Calculations with MACE-MPA-0 in MACE give the Young's modulus and volume per atom of the 10 crystals that contain chromium shown in the table.

| crystal | structure | Young's modulus (GPa) | volume per atom (Å³) |
|---|---|---|---|
| TiCrCN | Cm | 329 | 8.751 |
| CrWSi2Ge2 | Amm2 | 305 | 13.858 |
| HfTiCrN3 | Imm2 | 253 | 10.014 |
| Cr4Fe3RuN2 | I4/mmm | 301 | 10.536 |
| CrFeO3 | R32 | 161 | 10.505 |
| Cr2Mo2CN3 | P-3m1 | 448 | 9.316 |
| VCrAs2 | P-3m1 | 139 | 15.853 |
| Cr4AlCuTe8 | F-43m | 59 | 26.488 |
| Hf2CrN3 | C2/c | 253 | 10.752 |
| VCrO3 | R-3 | 208 | 10.472 |

Of all entries, Cr4AlCuTe8 has the largest volume per atom (26.488 Å³) and TiCrCN the smallest (8.751 Å³). The volume per atom and the Young's modulus tend to run in opposite directions: where the volume per atom is larger, the Young's modulus is usually lower. The trend does not hold for every pair. CrWSi2Ge2 has the larger volume per atom (13.858 Å³ against 10.472 Å³), yet its Young's modulus is higher than that of VCrO3 (305 GPa against 208 GPa). Likewise, Hf2CrN3 has a larger volume per atom than CrFeO3, 10.752 Å³ against 10.505 Å³, while the Young's modulus of Hf2CrN3 is higher than that of CrFeO3, 253 GPa against 161 GPa. Split the table into the 5 crystals that contain nitrogen and the rest. The mean volume per atom is 9.874 Å³ for the first group and 15.435 Å³ for the second.